### Exercise: formation energy and product of resistivity and mean free path for crystals of space group Immm

The formation energy and product of resistivity and mean free path of 11 crystals of space group Immm were calculated with PBE. The program was Quantum ESPRESSO. The results are in the table. Unlike the other values, the mean atomic mass follows directly from the formula.

```
crystal  mean atomic mass (u)  formation energy (eV/atom)  resistivity × mean free path (×10⁻¹⁶ Ω m²)
PtRu2                   132.4                      0.0079                                       6.348
IrRu2                   131.5                      0.0057                                       4.256
Ni2Pt                   104.2                     -0.0691                                       5.257
VNi2                     56.1                     -0.2419                                       6.860
Zr3CN2                   52.3                     -1.5268                                       9.578
Zr2TiN3                  45.4                     -1.7070                                       7.125
MgHfB4                   41.0                     -0.5142                                      14.390
Al2Cu                    39.2                     -0.0755                                       6.684
ScTi2N3                  30.5                     -1.7941                                       8.870
MgTiB4                   19.2                     -0.5214                                      12.912
MgScB4                   18.8                     -0.4790                                      22.222
```

- There is a trend. A larger product of resistivity and mean free path tends to go with a lower mean atomic mass.
- The trend fails for Zr3CN2 and Al2Cu. Their product of resistivity and mean free path values are 9.578 ×10⁻¹⁶ Ω m² and 6.684 ×10⁻¹⁶ Ω m². Their mean atomic mass values are 52.3 u and 39.2 u. The mean atomic mass of Zr3CN2 is higher, although its product of resistivity and mean free path is larger.
- Compare MgHfB4 and ScTi2N3 as well. The product of resistivity and mean free path is 14.390 ×10⁻¹⁶ Ω m² for MgHfB4 and 8.870 ×10⁻¹⁶ Ω m² for ScTi2N3. The larger product of resistivity and mean free path thus belongs to MgHfB4. Even so, the mean atomic mass of MgHfB4 (41.0 u) is higher than that of ScTi2N3 (30.5 u).